Values of band gap and effective electron mass for crystals that contain cadmium

Calculations with PBE in VASP 6.6.1 gave band gap and effective electron mass for 6 crystals that contain cadmium. The table collects the results. Relaxation of the structures was done separately, with PBEsol. The mean atomic mass is taken from the formula, not from the calculations.

| crystal | band gap (eV) | electron mass (mₑ) | mean atomic mass (u) |
|---|---|---|---|
| CdHBrO (P6_3mc) | 1.691 | 0.254 | 52.3 |
| ZnCdSi2S6 (R3) | 1.485 | 0.581 | 42.6 |
| CdPO3 (R3) | 1.360 | 1.438 | 38.3 |
| Zn2Cd2SeS3 (P3m1) | 0.899 | 0.130 | 66.3 |
| MnCdTeSe (Cm) | 0.504 | 0.149 | 93.5 |
| Zn2CdHgTe4 (P3m1) | 0.371 | 0.044 | 119.3 |

The table shows a tendency. As the band gap grows, the mean atomic mass mostly falls. Compare CdHBrO with CdPO3. The band gap of CdHBrO is larger: 1.691 eV against 1.360 eV. The mean atomic mass of CdHBrO is higher: 52.3 u against 38.3 u. The band gap is largest for CdHBrO (1.691 eV). It is smallest for Zn2CdHgTe4 (0.371 eV).

With PBE, calculated band gaps usually fall short of experiment.